## Calculated density and mean nearest-neighbour distance of crystals that contain scandium

Here the calculated density and mean nearest-neighbour distance are shown for 11 crystals that contain scandium. The values come from PET-OMat-S calculations carried out in UPET. The mean atomic mass in the table is not a result of the calculations. It follows directly from the chemical formula.

| crystal | density (g/cm³) | mean nearest-neighbour distance (Å) | mean atomic mass (u) |
|---|---|---|---|
| ScGe2SbTe2 (P4mm) | 6.4 | 2.954 | 95 |
| MgSc2V2Cd (Cmmm) | 4.6 | 2.808 | 55 |
| ScAlSb2 (R3m) | 4.0 | 2.739 | 79 |
| MgScGe2 (Amm2) | 4.6 | 2.703 | 54 |
| ScVGe4 (F222) | 6.4 | 2.668 | 64 |
| YSc4AlInN7 (Imm2) | 5.1 | 2.224 | 36 |
| ScRu2BiO6 (P4/mmm) | 7.5 | 2.100 | 55 |
| LaSc2RuO6 (R3) | 5.5 | 2.089 | 43 |
| ScCo3C (Pm-3m) | 7.0 | 2.061 | 47 |
| ScAl2Ga3N6 (P3m1) | 4.6 | 1.950 | 33 |
| ScB4N5 (R3m) | 3.6 | 1.609 | 16 |

Across most of the table, the crystals with a higher mean atomic mass are also the ones with a larger mean nearest-neighbour distance. One exception is ScCo3C compared with YSc4AlInN7: its mean atomic mass is higher, 47 u against 36 u, but its mean nearest-neighbour distance of 2.061 Å is smaller than the 2.224 Å of YSc4AlInN7. Of the crystals in the table, ScGe2SbTe2 has the largest mean nearest-neighbour distance, at 2.954 Å, and ScB4N5 has the smallest, at 1.609 Å.